### Crystals of space group P4/mmm and their transverse speed of sound, Poisson's ratio and maximum zone-centre phonon frequency without LO shift

The table holds 17 crystals of space group P4/mmm. It lists their transverse speed of sound, Poisson's ratio and maximum zone-centre phonon frequency without LO shift. MACE was used to compute these with MACE-MPA-0.

```
crystal     transverse speed of sound (km/s)  Poisson's ratio  max. phonon at Γ, no LO shift (cm⁻¹)
NbCo2Rh                                  3.4            0.303                                 223.1
Fe3Co4Ni5                                3.1            0.305                                 258.4
Fe2Ni9Pt                                 3.1            0.301                                 256.8
SrAl2SnO6                                3.0            0.361                                 709.5
Al4CuPt                                  2.6            0.330                                 334.8
Sc2AlCo                                  3.4            0.271                                 258.9
MnCuAg2                                  1.9            0.360                                 189.0
Ta3Cr5                                   2.7            0.341                                 262.3
CaTiAl2O6                                5.3            0.245                                 871.1
HfTaGe2                                  2.1            0.332                                 202.8
AlGaFe2                                  2.9            0.290                                 293.9
Al2CuRu                                  3.6            0.265                                 357.2
Ca2CuAsO4                                3.1            0.307                                 500.8
NiMoSi2                                  3.0            0.386                                 285.7
Ba3ZrRu2O9                               3.3            0.302                                 655.6
Ba2ScBiO6                                3.2            0.241                                 566.9
Ba2TaSbO6                                2.8            0.289                                 654.1
```

Crystals with a higher Poisson's ratio mostly have a lower transverse speed of sound. This is a tendency, not a strict rule. An exception: Fe3Co4Ni5 has a Poisson's ratio of 0.305, above the 0.289 of Ba2TaSbO6. Its transverse speed of sound, 3.1 km/s, is higher than the 2.8 km/s of Ba2TaSbO6. NiMoSi2 and Al4CuPt likewise go against the tendency. The Poisson's ratio of NiMoSi2 (0.386) is higher than that of Al4CuPt (0.330). Even so, the transverse speed of sound of NiMoSi2 (3.0 km/s) is higher than that of Al4CuPt (2.6 km/s). The highest transverse speed of sound belongs to CaTiAl2O6, with 5.3 km/s. The lowest belongs to MnCuAg2, with 1.9 km/s. CaTiAl2O6 and Ba2ScBiO6 have nearly the same Poisson's ratio, 0.245 and 0.241. Their transverse speed of sound differs clearly, 5.3 km/s against 3.2 km/s. Split the table by whether the crystals contain tantalum. The 3 that do have a mean transverse speed of sound of 2.5 km/s. The rest have 3.2 km/s.